Unnamed-code calculations with PBEsol gave the formation energy, volume per atom and minimum optical phonon frequency of the 12 crystals that contain tellurium set out in the table.

```json
[
  {"crystal": "InSbTe4", "structure": "Cmmm", "formation energy (eV/atom)": 0.15, "volume per atom (Å³)": 34.78, "min. optical phonon at Γ (cm⁻¹)": -59.5},
  {"crystal": "Cu2TeSe", "structure": "P-6m2", "formation energy (eV/atom)": -0.02, "volume per atom (Å³)": 18.05, "min. optical phonon at Γ (cm⁻¹)": 87.3},
  {"crystal": "ZnCu2GeTe4", "structure": "I-4", "formation energy (eV/atom)": -0.14, "volume per atom (Å³)": 26.57, "min. optical phonon at Γ (cm⁻¹)": 53.1},
  {"crystal": "ZnCu2GeTe2Se2", "structure": "P1", "formation energy (eV/atom)": -0.23, "volume per atom (Å³)": 23.87, "min. optical phonon at Γ (cm⁻¹)": 56.8},
  {"crystal": "LiTaCu2Te4", "structure": "P-42m", "formation energy (eV/atom)": -0.34, "volume per atom (Å³)": 27.62, "min. optical phonon at Γ (cm⁻¹)": 55.3},
  {"crystal": "RbTlTe2", "structure": "P6_3/mmc", "formation energy (eV/atom)": -0.36, "volume per atom (Å³)": 36.34, "min. optical phonon at Γ (cm⁻¹)": 21.3},
  {"crystal": "Zn5HgTe5Se", "structure": "P3m1", "formation energy (eV/atom)": -0.37, "volume per atom (Å³)": 28.00, "min. optical phonon at Γ (cm⁻¹)": 10.7},
  {"crystal": "ZnTe", "structure": "P6_3mc", "formation energy (eV/atom)": -0.40, "volume per atom (Å³)": 27.90, "min. optical phonon at Γ (cm⁻¹)": 25.9},
  {"crystal": "Ta2NbTe6", "structure": "C2/m", "formation energy (eV/atom)": -0.42, "volume per atom (Å³)": 25.51, "min. optical phonon at Γ (cm⁻¹)": 52.5},
  {"crystal": "Cd6TeS5", "structure": "C2", "formation energy (eV/atom)": -0.58, "volume per atom (Å³)": 26.08, "min. optical phonon at Γ (cm⁻¹)": 42.9},
  {"crystal": "MgPbTeSe", "structure": "R3m", "formation energy (eV/atom)": -0.71, "volume per atom (Å³)": 26.93, "min. optical phonon at Γ (cm⁻¹)": 64.1},
  {"crystal": "SrCoTeO", "structure": "Cmcm", "formation energy (eV/atom)": -1.08, "volume per atom (Å³)": 20.72, "min. optical phonon at Γ (cm⁻¹)": 34.4}
]
```

The minimum optical phonon frequency is highest for Cu2TeSe (87.3 cm⁻¹) and lowest for InSbTe4 (−59.5 cm⁻¹). There is a general tendency in the table for a larger volume per atom to go with a lower minimum optical phonon frequency, although it does not hold for every pair. Compare MgPbTeSe and SrCoTeO. Although MgPbTeSe has the larger volume per atom (26.93 Å³, with 20.72 Å³ for SrCoTeO), its minimum optical phonon frequency is higher, at 64.1 cm⁻¹ against 34.4 cm⁻¹. Where the table gives a phonon frequency below zero, read it as imaginary: the structure is not stable in this form.